# Computed ionisation energy, electron affinity and band gap of films with (010) faces

We calculated ionisation energy, electron affinity and band gap for 12 films with (010) faces. The method was LAK and the program was VASP 6.6.1. The results are collected in the table below. The atomic positions and cell shapes had already been relaxed with r2SCAN. The present calculations start from those structures.

```
crystal           crystal structure             film  ionisation energy (eV)  electron affinity (eV)  band gap (eV)
SnSiO4(010)                    Cmmm           12.9 Å                   7.575                    5.20          2.377
OsP2(010)                      Pnnm           11.8 Å                   5.622                    4.78          0.838
HgP4(010)                    P2_1/c           15.6 Å                   5.233                    4.33          0.902
Ta2O5(010)                     Cmmm           19.7 Å                   5.901                    4.31          1.591
MgZn2O3(010)                   Imm2           19.4 Å                   6.350                    4.17          2.181
Al2GaInN4(010)                   Cm            8.1 Å                   5.663                    3.72          1.948
BeCd4Te3Se2(010)                 Cm            8.6 Å                   5.766                    3.64          2.128
Si2Ge3Sn(010)                  Imm2  6.1 Å, H-capped                   4.383                    2.97          1.412
Sc4AlN5(010)                   Immm            4.4 Å                   3.729                    2.28          1.445
HfO2(010)                    P2_1/c            5.2 Å                   4.148                    1.98          2.172
LiBO2(010)                   P2_1/c            4.4 Å                   7.833                    1.88          5.954
BaCSNCl(010)                 P2_1/m            7.0 Å                   5.709                    1.29          4.420
```

LiBO2(010) has the largest band gap in the table, 5.954 eV. At the other end, OsP2(010) has the smallest band gap, 0.838 eV. Compare the columns for band gap and ionisation energy. Where the band gap is larger, the ionisation energy is mostly higher too. Not every pair fits. Compare Sc4AlN5(010) (band gap 1.445 eV, ionisation energy 3.729 eV) with OsP2(010) (band gap 0.838 eV, ionisation energy 5.622 eV). The band gap is larger for Sc4AlN5(010), and yet the ionisation energy is lower. MgZn2O3(010) and HfO2(010) have nearly the same band gap, 2.181 eV and 2.172 eV. Their values of ionisation energy, however, differ clearly: 6.350 eV against 4.148 eV.